For 13 crystals that contain oxygen, the minimum direct gaps were calculated with HSE03, using the unnamed plane-wave code. The table collects the results. The crystal structures had been relaxed with PBE before these calculations. Unlike the other columns, the mean atomic mass comes from the chemical formula, not from the calculations.

| crystal | structure | minimum direct gap (eV) | mean atomic mass (u) |
|---|---|---|---|
| Ca2TaSbO6 | I4/m | 2.440 | 48 |
| SrTiO3 | I4/mcm | 3.114 | 37 |
| ZrSi3O8 | P2/m | 2.641 | 25 |
| LiV2HO6 | R3 | 3.514 | 21 |
| ZrHfTi2O8 | Amm2 | 3.680 | 41 |
| YAl6InO12 | P1 | 5.125 | 28 |
| MgZnSn4O10 | Amm2 | 2.770 | 45 |
| SrGeO3 | R32 | 2.838 | 42 |
| Ge3PbO8 | Cmmm | 1.426 | 46 |
| SiGeSn2O8 | Cmm2 | 2.728 | 39 |
| TiWO5 | I4mm | 1.758 | 45 |
| ZnAlInO4 | R3m | 3.227 | 39 |
| GaInO3 | Cm | 2.554 | 47 |

As a rule, though not without exceptions, a larger minimum direct gap goes with a lower mean atomic mass in this table. Compare ZrHfTi2O8 with ZrSi3O8: a larger minimum direct gap for ZrHfTi2O8 (3.680 eV against 2.641 eV) comes with a higher mean atomic mass (41 u against 25 u). The largest minimum direct gap belongs to YAl6InO12 (5.125 eV), the smallest minimum direct gap to Ge3PbO8 (1.426 eV).